### Crystals of space group P-6m2: minimum direct gap and volume per atom

The values below are calculated, not measured. They give the minimum direct gap and volume per atom of 10 crystals of space group P-6m2, from PBE runs in VASP.

| crystal | minimum direct gap (eV) | volume per atom (Å³) |
|---|---|---|
| MgIn2SiO6 | 0.54 | 11.81 |
| BaLa3P3S | 1.17 | 33.58 |
| Y2BeP2S | 1.41 | 25.15 |
| GaInBi2O6 | 1.92 | 14.88 |
| Tl3ICl2 | 2.11 | 37.81 |
| LuYSc2O6 | 3.17 | 13.49 |
| KMgCO3F | 3.56 | 12.94 |
| TiGeO4 | 3.92 | 23.53 |
| KSrCO3F | 4.09 | 16.73 |
| KCaCO3F | 4.35 | 14.88 |

Of all crystals here, KCaCO3F has the largest minimum direct gap. Its value is 4.35 eV. The smallest minimum direct gap belongs to MgIn2SiO6, with 0.54 eV. In this table, the minimum direct gap and the volume per atom show no clear relation. In the series KMgCO3F 3.56 eV, KCaCO3F 4.35 eV, KSrCO3F 4.09 eV, one element moves down its group. The minimum direct gap does not change in one direction. The minimum direct gap averages 4.00 eV over the 3 crystals that contain fluorine. Over the other crystals it averages 2.03 eV.